Maximum shift of a host atom, defect formation energy and outward shift of the neighbours of point defects in crystals that contain lead

The table below lists the maximum shift of a host atom, defect formation energy and outward shift of the neighbours of 10 point defects in crystals that contain lead, calculated with PBEsol in CP2K.

```json
[
  {"crystal": "PbClF", "crystal structure": "P4/nmm", "defect": "Pb vacancy, cell of 23 atoms", "max. shift of a host atom (Å)": 0.40, "defect formation energy (eV)": 5.8, "mean outward shift of neighbours (Å)": 0.247},
  {"crystal": "SnPb3S4", "crystal structure": "P4/mmm", "defect": "S-on-Sn antisite, cell of 32 atoms", "max. shift of a host atom (Å)": 0.28, "defect formation energy (eV)": 3.0, "mean outward shift of neighbours (Å)": 0.234},
  {"crystal": "Ge2PbC3", "crystal structure": "P3m1", "defect": "Ge vacancy (site 2 of 2), cell of 23 atoms", "max. shift of a host atom (Å)": 0.36, "defect formation energy (eV)": 3.7, "mean outward shift of neighbours (Å)": 0.093},
  {"crystal": "SnPb5Se2S4", "crystal structure": "Cmmm", "defect": "S-on-Pb antisite (site 3 of 3), cell of 24 atoms", "max. shift of a host atom (Å)": 0.25, "defect formation energy (eV)": 2.9, "mean outward shift of neighbours (Å)": 0.067},
  {"crystal": "SnPbO3", "crystal structure": "cubic perovskite", "defect": "Sn vacancy, cell of 39 atoms", "max. shift of a host atom (Å)": 0.44, "defect formation energy (eV)": 8.9, "mean outward shift of neighbours (Å)": 0.048},
  {"crystal": "PbTe", "crystal structure": "rock salt", "defect": "Pb-on-Te antisite, cell of 32 atoms", "max. shift of a host atom (Å)": 0.02, "defect formation energy (eV)": 1.4, "mean outward shift of neighbours (Å)": 0.019},
  {"crystal": "Au2Pb", "crystal structure": "cubic Laves", "defect": "Au vacancy, cell of 23 atoms", "max. shift of a host atom (Å)": 0.07, "defect formation energy (eV)": 0.7, "mean outward shift of neighbours (Å)": -0.027},
  {"crystal": "Pb4Se3S", "crystal structure": "Pmmm", "defect": "S-on-Se antisite (site 1 of 2), cell of 32 atoms", "max. shift of a host atom (Å)": 0.05, "defect formation energy (eV)": -0.1, "mean outward shift of neighbours (Å)": -0.046},
  {"crystal": "PbSe", "crystal structure": "I4/mmm", "defect": "Se vacancy, +1% biaxial strain in the (001) plane, cell of 31 atoms", "max. shift of a host atom (Å)": 0.07, "defect formation energy (eV)": 2.2, "mean outward shift of neighbours (Å)": -0.061},
  {"crystal": "Ge3PbTe4", "crystal structure": "Cm", "defect": "Ge-on-Te antisite (site 3 of 3), cell of 24 atoms", "max. shift of a host atom (Å)": 0.32, "defect formation energy (eV)": 1.7, "mean outward shift of neighbours (Å)": -0.222}
]
```

The defect formation energy and the maximum shift of a host atom show a broad tendency to go together. Crystals with a higher defect formation energy mostly also have a larger maximum shift of a host atom. A counterexample is provided by the S-on-Pb antisite in SnPb5Se2S4 and the Ge-on-Te antisite in Ge3PbTe4. The former has the higher defect formation energy, 2.9 eV as opposed to 1.7 eV, but the smaller maximum shift of a host atom, 0.25 Å as opposed to 0.32 Å. Separating out the 3 crystals that contain selenium gives a mean maximum shift of a host atom of 0.12 Å for this subset and 0.27 Å for the others. The largest maximum shift of a host atom in the table belongs to the Sn vacancy in SnPbO3 (0.44 Å), whereas the smallest maximum shift of a host atom is found for the Pb-on-Te antisite in PbTe (0.02 Å). The defect energies are given for neutral defects, with atoms exchanged with the pure elements.